The table that follows gathers 19 sheets that contain germanium together with their mean nearest-neighbour distance and energy above the bulk. The values are not measured but calculated, with PET-OMat-S+D3(BJ) as implemented in UPET 0.3.1.

| crystal | form | mean nearest-neighbour distance (Å) | energy above the bulk (J/m²) |
|---|---|---|---|
| GeS2 | single layer | 2.2457 | 0.32 |
| SiGeP2 | 2 layers | 2.2970 | 0.35 |
| SiGe5P6 | single layer | 2.3294 | 0.38 |
| GeP | 3 layers | 2.3552 | 0.45 |
| GeAsSe | single layer | 2.4133 | 0.32 |
| GeSnS4 | 2 layers | 2.4596 | 0.32 |
| GeSeS | 2 layers | 2.4787 | 0.35 |
| GeSnSe2S2 | 3 layers | 2.5274 | 0.37 |
| Ga3TlGe4Te4 | 2 layers | 2.5526 | 0.33 |
| GeSn3Se4S4 | 2 layers | 2.5645 | 0.35 |
| CrGeTe3 | single layer | 2.5941 | 0.43 |
| GeSn2Se5S | 2 layers | 2.6033 | 0.38 |
| GeSn2Se6 | single layer | 2.6489 | 0.37 |
| GeSbTe3 | 2 layers | 2.6733 | 0.37 |
| ZrGeTe4 | 2 layers | 2.7499 | 0.55 |
| GeSnSb4Se8 | 2 layers | 2.7793 | 0.44 |
| TiGeTe6 | single layer | 2.7919 | 0.43 |
| GeSnSb4Te8 | single layer | 2.9666 | 0.48 |
| GeSnBi4Te8 | 2 layers | 3.0139 | 0.50 |

A larger mean nearest-neighbour distance goes, in most cases, with a higher energy above the bulk. A counterexample: GeSn2Se6 (mean nearest-neighbour distance 2.6489 Å, energy above the bulk 0.37 J/m²) and GeP (mean nearest-neighbour distance 2.3552 Å, energy above the bulk 0.45 J/m²). The mean nearest-neighbour distance of GeSn2Se6 is larger, yet its energy above the bulk is lower. With a mean nearest-neighbour distance of 2.7499 Å, ZrGeTe4 is very close to GeSnSb4Se8 at 2.7793 Å. The energy above the bulk, on the other hand, is 0.55 J/m² for ZrGeTe4 and 0.44 J/m² for GeSnSb4Se8. No crystal in the table exceeds GeSnBi4Te8 in mean nearest-neighbour distance (3.0139 Å), and none falls below GeS2 (2.2457 Å).